Table of electron affinity, band gap and surface energy for films with (11-20) faces

The table below collects the electron affinity, band gap and surface energy for 12 films with (11-20) faces. Every value comes from a PBE calculation carried out in GPAW.

| crystal | crystal structure | film | electron affinity (eV) | band gap (eV) | surface energy (J/m²) |
|---|---|---|---|---|---|
| CdTe(11-20) | wurtzite | 11.7 Å | 3.94 | 1.428 | 0.2 |
| MgCdS2(11-20) | P3m1 | 4.1 Å | 3.54 | 2.896 | 0.4 |
| AlCuO2(11-20) | P6_3/mmc | 5.8 Å | 3.31 | 1.529 | 1.2 |
| MgSiN2(11-20) | R3m | 4.6 Å | 3.76 | 1.270 | 1.3 |
| MgO(11-20) | P6_3/mmc | 5.3 Å | 2.36 | 2.986 | 1.1 |
| AlAs(11-20) | wurtzite | 10.1 Å | 3.88 | 1.556 | 0.6 |
| GaAs(11-20) | wurtzite | 4.1 Å | 3.69 | 1.815 | 0.4 |
| RbYS2(11-20) | R-3m | 6.1 Å | 2.27 | 1.792 | 0.7 |
| MgZnO2(11-20) | P3m1 | 9.9 Å | 3.72 | 2.058 | 1.1 |
| LiCl(11-20) | wurtzite | 13.7 Å | 1.71 | 5.870 | 0.2 |
| Ga2BiSb(11-20) | R3m | 9.0 Å | 3.99 | 0.317 | 0.4 |
| CsNaF2(11-20) | R-3m | 3.8 Å | 1.00 | 4.676 | 0.1 |

The band gap ranges from 0.317 eV for Ga2BiSb(11-20) up to 5.870 eV for LiCl(11-20). As a rule, though not without exceptions, the crystals whose electron affinity is larger are those whose band gap is smaller. Set against RbYS2(11-20), MgCdS2(11-20) breaks the pattern: with 3.54 eV its electron affinity is larger than the 2.27 eV of RbYS2(11-20), but with 2.896 eV its band gap is larger than the 1.792 eV of RbYS2(11-20).